**Calculated mean nearest-neighbour distance, effective electron mass and band gap of crystals that contain aluminium**

Table 1 gives calculated values of mean nearest-neighbour distance, effective electron mass and band gap for 17 crystals that contain aluminium. The calculations used PBEsol and were run in SIESTA. Unlike the other columns, the mean atomic mass comes from the formula alone. Calculations of this kind do not show whether all of these crystals can be made. Some of them exist only on paper.

\begin{tabular}{lrrrr}
\hline
crystal & mean nearest-neighbour distance (Å) & electron mass (mₑ) & band gap (eV) & mean atomic mass (u) \\
\hline
AlGaIn3As2P3 (Cm) & 2.4527 & 0.06 & 0.7 & 68.4 \\
AlGaAg2Se4 (I-4) & 2.4685 & 0.09 & 0.7 & 78.5 \\
Al2In3As2P3 (Cm) & 2.4524 & 0.08 & 1.0 & 64.1 \\
ScAl2GaIn2N6 (Cm) & 1.9702 & 0.22 & 1.7 & 40.2 \\
AlInO3 (Imma) & 1.9443 & 0.27 & 1.7 & 38.0 \\
ScAlCdO4 (R3m) & 2.0370 & 0.31 & 1.7 & 35.5 \\
Al3GaTe2S4 (Cm) & 2.3529 & 0.33 & 1.8 & 53.4 \\
LaScAl2O6 (Fm-3m) & 2.0065 & 0.70 & 1.8 & 33.4 \\
ScAlCu2O4 (C2/m) & 1.8772 & 0.62 & 2.0 & 32.9 \\
Al2GaInO6 (P-3m1) & 1.9215 & 0.28 & 2.5 & 33.5 \\
YAl4GaN6 (P3m1) & 1.9315 & 0.32 & 2.5 & 29.2 \\
TaAlPb2O6 (Fm-3m) & 2.1053 & 0.26 & 2.6 & 71.8 \\
ScAl2N3 (P3m1) & 1.9299 & 1.01 & 2.8 & 23.5 \\
Al3InO6 (C2/m) & 1.8464 & 0.34 & 3.1 & 29.2 \\
Sc2AlInO6 (R3) & 1.9799 & 0.45 & 3.3 & 32.8 \\
YAlO3 (I4/mcm) & 1.9656 & 0.62 & 3.6 & 32.8 \\
LuAlO3 (R3c) & 1.9418 & 0.43 & 5.1 & 50.0 \\
\hline
\end{tabular}

Where the mean atomic mass is higher, the effective electron mass is usually smaller. A counterexample is found in LaScAl2O6 and YAl4GaN6. With 33.4 u against 29.2 u, LaScAl2O6 has the higher mean atomic mass. With 0.70 mₑ against 0.32 mₑ, its effective electron mass is still larger than that of YAl4GaN6. The 6 crystals that contain scandium have a mean effective electron mass of 0.55 mₑ. The remaining crystals average 0.28 mₑ.